The following table gives calculated density, lattice parameter a and band gap for 6 crystals of space group P2 that contain sulfur. The calculations used r2SCAN and were carried out with the unnamed plane-wave code.

```
crystal	density (g/cm³)	a (Å)	band gap (eV)
Hg6TeSe3S2	8.2	7.57	0.9
Pb6TeSe3S2	7.8	7.56	0.7
Cd6TeSe3S2	6.0	7.39	0.5
Zn6TeSe3S2	5.5	6.92	1.0
Zn2SeS	5.2	6.69	1.7
Hf3SnS8	5.7	5.76	0.5
```

In general, a larger lattice parameter a is accompanied by a higher density, with some exceptions. The tendency does not hold for Zn6TeSe3S2 and Hf3SnS8. Although the lattice parameter a of Zn6TeSe3S2 is larger (6.92 Å compared with 5.76 Å), its density, 5.5 g/cm³, is lower than that of Hf3SnS8, 5.7 g/cm³. Of the crystals listed, Hg6TeSe3S2 has the largest lattice parameter a (7.57 Å) and Hf3SnS8 the smallest (5.76 Å). Moving down the group gives a lattice parameter a that increases without exception: Zn6TeSe3S2 6.92 Å, Cd6TeSe3S2 7.39 Å, Hg6TeSe3S2 7.57 Å.